**Table of electron mean free path at 300 K, basal-plane Drude plasma energy and electron–phonon coupling constant: crystals that contain titanium**

Each row gives the calculated electron mean free path at 300 K, basal-plane Drude plasma energy and electron–phonon coupling constant of one of 8 crystals that contain titanium (PBEsol, the unnamed code).

| crystal | structure | electron mean free path at 300 K (nm) | basal-plane Drude plasma energy (eV) | electron–phonon coupling λ |
|---|---|---|---|---|
| TiNb2CN2 | P-6m2 | 3.3 | 4.4 | 0.62 |
| ZrTi2N3 | I4/mmm | 3.4 | 7.5 | 0.81 |
| HfTiCN | P3m1 | 4.4 | 3.7 | 0.65 |
| ZrTi2N3 | P-3m1 | 4.8 | 6.9 | 0.64 |
| TiTaN | P4/nmm | 5.2 | 4.3 | 0.40 |
| LiTi2 | I4/mmm | 6.6 | 3.5 | 0.30 |
| TiMo2CN2 | P-6m2 | 9.1 | 3.3 | 0.25 |
| TiTaC2 | P-4m2 | 9.1 | 4.7 | 0.35 |

In most pairs of crystals, the one with the larger electron–phonon coupling constant also has the higher basal-plane Drude plasma energy. Compare HfTiCN and TiTaC2: the electron–phonon coupling constant is 0.65 against 0.35, so larger for HfTiCN, but the basal-plane Drude plasma energy of HfTiCN, 3.7 eV, is lower than the 4.7 eV of TiTaC2. The basal-plane Drude plasma energy ranges from 3.3 eV for TiMo2CN2 to 7.5 eV for ZrTi2N3 (I4/mmm). HfTiCN and ZrTi2N3 (P-3m1) have nearly the same electron–phonon coupling constant (0.65, 0.64) but clearly different basal-plane Drude plasma energies (3.7 eV, 6.9 eV). For the 4 crystals that contain carbon, the basal-plane Drude plasma energy averages 4.0 eV. For the others it averages 5.5 eV.